### Table of density and volume per atom for crystals of space group P6_3/mmc

We consider 8 crystals of space group P6_3/mmc. Their density and volume per atom were calculated with UPET at the PET-OMAD-S level and are listed below. The mean atomic mass is included for reference. It is derived from the formula, not from the calculations.

```
crystal  density (g/cm³)  mean atomic mass (u)  volume per atom (Å³)
LiO                  2.4                 11.47                  7.98
CaHCl                2.6                 25.51                 16.45
Al                   2.8                 26.98                 16.24
NaLiTe2              4.3                 71.28                 27.27
LiNbS2               4.4                 40.99                 15.38
AlCuSe2              4.8                 62.12                 21.60
HfNb4C3              9.0                 73.27                 13.47
Pt2Ge               16.9                154.26                 15.17
```

For this set, the mean atomic mass and the volume per atom appear to be unrelated. NaLiTe2 shows the largest volume per atom in the table (27.27 Å³), while the smallest belongs to LiO (7.98 Å³).